**Computed mean nearest-neighbour distance, formation energy and density of crystals that contain tungsten**

We calculate the mean nearest-neighbour distance, formation energy and density of 10 crystals that contain tungsten with PBE, using the unnamed plane-wave code, and collect the results below. The mean atomic mass does not come from the calculations. It follows directly from the formula.

| crystal | structure | mean nearest-neighbour distance (Å) | formation energy (eV/atom) | density (g/cm³) | mean atomic mass (u) |
|---|---|---|---|---|---|
| VWO4 | P-42_1m | 1.9323 | -2.157 | 7.78 | 49.80 |
| WSnO5 | Amm2 | 1.9100 | -1.764 | 6.30 | 54.65 |
| YbZrWO6 | P4mm | 2.0148 | -2.792 | 7.16 | 60.46 |
| AlW2N3 | P3m1 | 1.9256 | -0.420 | 10.53 | 72.78 |
| Zr2NbW3N6 | P3m1 | 2.1850 | -0.619 | 11.55 | 75.91 |
| WMoN2 | Cm | 2.1753 | -0.289 | 12.61 | 76.95 |
| TaWSiC | R3m | 2.2801 | -0.146 | 12.30 | 101.22 |
| NbVW2 | Cm | 2.7009 | -0.039 | 13.35 | 127.88 |
| W3Mo | Cmmm | 2.7495 | 0.003 | 16.74 | 161.87 |
| InW3 | Fm-3m | 2.8132 | 0.597 | 16.14 | 166.58 |

A higher mean atomic mass usually goes with a larger mean nearest-neighbour distance in this set. WSnO5 and VWO4 go the other way. WSnO5 has the higher mean atomic mass, 54.65 u against 49.80 u, and still its mean nearest-neighbour distance is smaller, 1.9100 Å against 1.9323 Å. The mean nearest-neighbour distance ranges from 1.9100 Å for WSnO5 up to 2.8132 Å for InW3.